## Formation energy and volume per atom, computed for crystals of space group P6_3/mmc

We calculated formation energy and volume per atom for 17 crystals of space group P6_3/mmc with PET-OMat-S+D3(BJ), using UPET, and put the results in the table below. The mean atomic mass follows directly from the chemical formula, so no calculation was needed for it.

```
crystal  mean atomic mass (u)  formation energy (eV/atom)  volume per atom (Å³)
SiC                      20.0                        0.31                 15.03
AlN                      20.5                       −1.46                  9.69
NaBeP                    21.0                       −0.47                 16.25
NaCl                     29.2                       −2.01                 26.49
BaReH9                   30.2                       −0.33                 10.03
GeC                      42.3                        0.84                 18.31
MoS2                     53.4                       −1.01                 17.48
SnC                      65.4                        1.31                 21.18
YAlSe3                   70.6                       −1.24                 25.15
NaBeBi                   80.3                        0.06                 23.48
MoSe2                    84.6                       −0.68                 19.78
CsVBr3                   84.7                       −1.48                 31.53
InSe                     96.9                       −0.49                 29.53
WSe2                    113.9                       −0.56                 19.99
InTe                    121.2                       −0.29                 35.43
Ba3BiN                  127.0                       −0.85                 34.11
CsHgSb                  151.8                       −0.34                 40.24
```

SnC has the highest formation energy here, 1.31 eV/atom. At the other end is NaCl, with −2.01 eV/atom. Sorting by formation energy doesn't put volume per atom in any recognisable order here.